# Calculated elastic constant C33 and shear modulus across crystals that contain cobalt

Using PET-OMat-S in UPET, we calculated the elastic constant C33 and shear modulus of 14 crystals that contain cobalt, and the results are listed below.

```json
[
  {"crystal": "CoAgSn (I4/mmm)", "C33 (GPa)": 128.6, "shear modulus (GPa)": 26.6},
  {"crystal": "Cd3CoAgRu3 (P4mm)", "C33 (GPa)": 138.7, "shear modulus (GPa)": 45.0},
  {"crystal": "Al3CoNiPt (P4mm)", "C33 (GPa)": 200.6, "shear modulus (GPa)": 64.2},
  {"crystal": "Co2NiAg (I4/mmm)", "C33 (GPa)": 209.6, "shear modulus (GPa)": 51.2},
  {"crystal": "Mn3Co3Pt2 (P4mm)", "C33 (GPa)": 213.7, "shear modulus (GPa)": 70.9},
  {"crystal": "AlGa4Co5 (P4/mmm)", "C33 (GPa)": 215.6, "shear modulus (GPa)": 66.1},
  {"crystal": "GaCoCuRu (P4mm)", "C33 (GPa)": 231.6, "shear modulus (GPa)": 58.8},
  {"crystal": "Co3Cu4 (R-3m)", "C33 (GPa)": 283.9, "shear modulus (GPa)": 66.6},
  {"crystal": "Nb2Co3Ru3 (P-4m2)", "C33 (GPa)": 313.3, "shear modulus (GPa)": 101.3},
  {"crystal": "Cr2CoPd (P4/mmm)", "C33 (GPa)": 316.5, "shear modulus (GPa)": 111.5},
  {"crystal": "Co2Cu (CdI2 type)", "C33 (GPa)": 318.6, "shear modulus (GPa)": 77.7},
  {"crystal": "Mn3Zn2Co6Sb (P-3m1)", "C33 (GPa)": 325.8, "shear modulus (GPa)": 84.5},
  {"crystal": "VCo2N3 (P-3m1)", "C33 (GPa)": 343.2, "shear modulus (GPa)": 76.1},
  {"crystal": "Ta2Co9W (R3m)", "C33 (GPa)": 431.4, "shear modulus (GPa)": 121.4}
]
```

On the whole, shear modulus and elastic constant C33 go together here: where the shear modulus is higher, the elastic constant C33 is usually higher too. Counterexample: Nb2Co3Ru3, shear modulus 101.3 GPa, elastic constant C33 313.3 GPa, against VCo2N3, shear modulus 76.1 GPa, elastic constant C33 343.2 GPa. The shear modulus is higher for Nb2Co3Ru3, the elastic constant C33 lower. Splitting the table, the 3 entries that contain silver come out at a mean shear modulus of 40.9 GPa, compared with 81.7 GPa for the remainder. The table spans shear modulus values from 26.6 GPa for CoAgSn up to 121.4 GPa for Ta2Co9W.